The entries in the table are the Debye temperature and volume per atom of 8 crystals of two elements, computed with vdW-DF-cx in SIESTA.

\begin{tabular}{lrr}
\hline
crystal & elastic Debye temperature (K) & volume per atom (Å³) \\
\hline
MgSe (zinc blende) & 245 & 27.077 \\
LuS (rock salt) & 289 & 18.988 \\
TiO2 (I4\_1/amd) & 574 & 11.396 \\
SiC (zinc blende) & 1149 & 10.575 \\
Si3Sn (P-4m2) & 406 & 23.906 \\
MnCo (CsCl type) & 534 & 11.234 \\
ScGa3 (Cu3Au type) & 338 & 17.050 \\
SiC (wurtzite) & 1151 & 10.564 \\
\hline
\end{tabular}

Of the crystals listed, MgSe has the largest volume per atom, 27.077 Å³, and SiC (wurtzite) the smallest, 10.564 Å³. The volume per atom and the Debye temperature run roughly against each other: a larger volume per atom usually comes with a lower Debye temperature. TiO2 and MnCo go against this trend. TiO2 has the larger volume per atom of the two (11.396 Å³ against 11.234 Å³), yet its Debye temperature, 574 K, is higher than that of MnCo, 534 K.